For 11 indium-doped crystals, I calculated the substitution energy, distance to the site's neighbours and change in volume per atom with MACE-MPA-0 in MACE, and the results are in the table below.

```
crystal     crystal structure                      defect  substitution energy (eV)  mean distance to neighbours (Å)  change in volume (%)
Ti                        hcp  In-doped, cell of 36 atoms                    -0.361                           2.9353                 0.466
Au5Sn                     R32  In-doped, cell of 24 atoms                    -0.306                           2.9804                -0.451
Si3Ge4Sn2C               Imm2  In-doped, cell of 30 atoms                     0.487                           2.6052                 2.193
ZrO2                   P2_1/c  In-doped, cell of 48 atoms                     6.402                           2.2695                 0.913
HfZn2             cubic Laves  In-doped, cell of 24 atoms                     0.369                           2.7031                 2.333
CaHgGeSe3                 P-6  In-doped, cell of 36 atoms                    -0.713                           2.5241                -0.192
GeSn5                      Cm  In-doped, cell of 24 atoms                     0.107                           2.8064                 0.114
Al4RuMo                  Cmmm  In-doped, cell of 36 atoms                     1.348                           2.9023                 1.147
BeCdGe2As4                I-4  In-doped, cell of 40 atoms                     0.070                           2.6410                 0.229
Mg3Zn3Se5O                 R3  In-doped, cell of 24 atoms                     1.844                           2.2389                 1.258
AuSn2                    Pbca  In-doped, cell of 24 atoms                    -0.026                           2.8814                 0.000
```

Crystals with a higher substitution energy mostly have a larger change in volume per atom as well, though not in every case. Compare In-doped ZrO2 with In-doped HfZn2. The substitution energy of In-doped ZrO2 is higher (6.402 eV against 0.369 eV), and still its change in volume per atom of 0.913 % is smaller than that of In-doped HfZn2, which is 2.333 %. All defects here are neutral. Their energies refer to atoms exchanged with the pure elements.